The table lists the shear modulus and Poisson's ratio of 11 crystals that contain oxygen. All values were calculated with MACE-MPA-0 in MACE.

```
crystal	structure	shear modulus (GPa)	Poisson's ratio
Mg2Zn9SnO12	P31m	25	0.399
ZnCuO2	P4/mmm	39	0.400
Zn4AlInO7	P6_3/mmc	50	0.344
Zn3CdO4	I-42m	33	0.370
YAl2GaO6	R32	80	0.313
Y4BiAsO4	C2/m	28	0.350
CdCoO2	P4/mmm	71	0.310
InAgSnO4	Pmc2_1	19	0.407
Ba4Hf5PbO15	P4/mmm	94	0.258
LaGdSO2	P3m1	54	0.281
BaSc2ZrO6	Pmc2_1	65	0.309
```

There is a trend in the table. Crystals with a higher shear modulus tend to have a lower Poisson's ratio. An exception is YAl2GaO6. Its shear modulus is higher than that of LaGdSO2, at 80 GPa against 54 GPa. Its Poisson's ratio is higher, though, at 0.313 against 0.281. The 4 crystals that contain zinc have a mean Poisson's ratio of 0.378. For the rest, the mean is 0.318.